### The longitudinal speed of sound, linear thermal expansion coefficient at 300 K, Poisson's ratio and entropy at 298 K of crystals of space group R-3m that contain boron

For 14 crystals of space group R-3m that contain boron, the table gives the longitudinal speed of sound, linear thermal expansion coefficient at 300 K, Poisson's ratio and entropy at 298 K. The values come from calculations with PET-OMAD-S, carried out in UPET 0.3.1.

| crystal | longitudinal speed of sound (km/s) | linear thermal expansion at 300 K (×10⁻⁶/K) | Poisson's ratio | entropy at 298 K (J/(K·mol of atoms)) |
|---|---|---|---|---|
| Ti2VB6 | 11.0 | 5 | 0.13 | 9.5 |
| TiV2B6 | 10.6 | 7 | 0.15 | 10.2 |
| Ti2NbB6 | 9.9 | 7 | 0.13 | 10.5 |
| Sc2TiB6 | 10.8 | 6 | 0.12 | 10.6 |
| Sc2ZrB6 | 9.9 | 5 | 0.13 | 11.7 |
| Zr2VB6 | 9.4 | 6 | 0.17 | 12.0 |
| NbV2B6 | 9.5 | 6 | 0.18 | 12.1 |
| Zr2NbB6 | 8.7 | 7 | 0.16 | 12.7 |
| YMg2B6 | 9.5 | 7 | 0.18 | 13.0 |
| Hf2TiB6 | 7.5 | 6 | 0.14 | 13.2 |
| Zr2TaB6 | 7.8 | 6 | 0.16 | 13.5 |
| TaAl2B6 | 8.0 | 8 | 0.23 | 13.8 |
| Ta2NbB6 | 7.0 | 8 | 0.21 | 15.3 |
| Lu2YB6 | 7.0 | 8 | 0.20 | 18.3 |

Of all crystals in the table, TaAl2B6 has the highest Poisson's ratio, at 0.23. The lowest Poisson's ratio belongs to Sc2TiB6, at 0.12. The Poisson's ratio broadly follows the entropy at 298 K. Compare Hf2TiB6 with Zr2VB6. The entropy at 298 K is 13.2 J/(K·mol of atoms) for Hf2TiB6 and 12.0 J/(K·mol of atoms) for Zr2VB6. The Poisson's ratio, however, is 0.14 for Hf2TiB6 and 0.17 for Zr2VB6, so it is lower for Hf2TiB6. Of the crystals in the table, 3 contain tantalum. Their Poisson's ratio averages 0.20, against 0.15 for the others.